For 7 crystals of space group P3m1 that contain selenium, the linear thermal expansion coefficient at 300 K, lattice parameter a and elastic constant C13 were determined by calculation. The method was PBEsol and the code was VASP 6.6.1.

```
crystal     linear thermal expansion at 300 K (×10⁻⁶/K)  a (Å)  C13 (GPa)
BeCdSeS                                            7.04  3.798      42.66
CdHgSeS                                            3.55  4.238      40.03
MgBeSe2                                            7.04  3.879      36.24
ZnCdTeSe                                           6.07  4.283      32.92
ZnCd2Te2Se                                         6.41  4.389      31.92
CdHgTeSe                                           4.39  4.461      31.79
MgCd2Te2Se                                         4.50  4.478      28.24
```

Of the crystals considered, BeCdSeS has the highest elastic constant C13, at 42.66 GPa, whereas MgCd2Te2Se has the lowest, at 28.24 GPa. A higher elastic constant C13 is, for the most part, accompanied by a smaller lattice parameter a.

One exception is CdHgSeS relative to MgBeSe2. The elastic constant C13 is 40.03 GPa for CdHgSeS and 36.24 GPa for MgBeSe2, but the lattice parameter a of CdHgSeS, 4.238 Å, is larger than the 3.879 Å of MgBeSe2. The 4 crystals that contain tellurium have a mean elastic constant C13 of 31.22 GPa, compared with 39.64 GPa for the remainder. Calculations of this sort leave open whether every crystal here can be made, and some remain purely theoretical.